We ran rev-vdW-DF2 in VASP on 9 crystals of space group P3m1 that contain nitrogen. What came out is the lattice parameter a and density you see in the table.

| crystal | a (Å) | density (g/cm³) |
|---|---|---|
| AlB5PN5 | 2.6046 | 2.735 |
| GaB5PN5 | 2.6120 | 3.345 |
| InB5PN5 | 2.6330 | 3.770 |
| Sc2AlB3N6 | 2.7072 | 3.045 |
| YAl2BN4 | 2.9138 | 4.738 |
| Al3B3SbN5 | 2.9929 | 3.154 |
| Ta4WN4Cl4 | 3.1185 | 8.165 |
| InAlN2 | 3.2388 | 5.752 |
| Sb4BrN | 3.8158 | 6.404 |

For the lattice parameter a, the two ends are Sb4BrN at 3.8158 Å and AlB5PN5 at 2.6046 Å. Put the lattice parameter a next to the density. Mostly, when one goes up, so does the other. Here's an exception. The lattice parameter a of Sc2AlB3N6, 2.7072 Å, is larger than the 2.6120 Å of GaB5PN5. Even so, the density of Sc2AlB3N6 is lower: 3.045 g/cm³, where GaB5PN5 has 3.345 g/cm³. One more case is Al3B3SbN5 against InB5PN5. The lattice parameter a goes 2.9929 Å for Al3B3SbN5 and 2.6330 Å for InB5PN5. The density goes 3.154 g/cm³ for Al3B3SbN5 and 3.770 g/cm³ for InB5PN5. So Al3B3SbN5 has the larger lattice parameter a, but its density is lower. Split the table. The 6 crystals that contain boron have a mean lattice parameter a of 2.7439 Å. The others have 3.3910 Å. Here's a series where just one element moves down its group: AlB5PN5 2.6046 Å, GaB5PN5 2.6120 Å, InB5PN5 2.6330 Å. Each step raises the lattice parameter a.